### Calculated effective hole mass, effective electron mass and band gap of crystals of space group P3m1 that contain selenium

The effective hole mass, effective electron mass and band gap shown here for 7 crystals of space group P3m1 that contain selenium come from LDA calculations run in CP2K. For the structures, we relied on a prior relaxation with PBE+D3(BJ). Unlike the other columns, the mean atomic mass is simply worked out from each formula.

| crystal | hole mass (mₑ) | electron mass (mₑ) | band gap (eV) | mean atomic mass (u) |
|---|---|---|---|---|
| Al3Ga5Se6S2 | 0.29 | 0.171 | 0.81 | 60.47 |
| Ga3In5Se6S2 | 0.12 | 0.069 | 0.30 | 82.58 |
| Ga3InSe3S | 0.17 | 0.092 | 0.54 | 74.12 |
| Al8Se5S3 | 0.44 | 0.660 | 1.15 | 44.18 |
| Al4TeSe2S | 0.31 | 0.454 | 0.53 | 53.19 |
| Mo2TeSe3 | 1.18 | 0.616 | 0.33 | 92.74 |
| Ga3InSeS3 | 0.28 | 0.137 | 0.83 | 62.39 |

Among these, Al8Se5S3 has the largest effective electron mass (0.660 mₑ) and Ga3In5Se6S2 has the smallest effective electron mass (0.069 mₑ). There is a general tendency here: the effective hole mass is mostly larger where the effective electron mass is larger. Al8Se5S3 doesn't follow this tendency: its effective electron mass is larger than that of Mo2TeSe3 (0.660 mₑ against 0.616 mₑ), yet its effective hole mass is smaller (0.44 mₑ against 1.18 mₑ). The mean effective electron mass is 0.117 mₑ across the 4 crystals that contain gallium, compared with 0.577 mₑ across the others.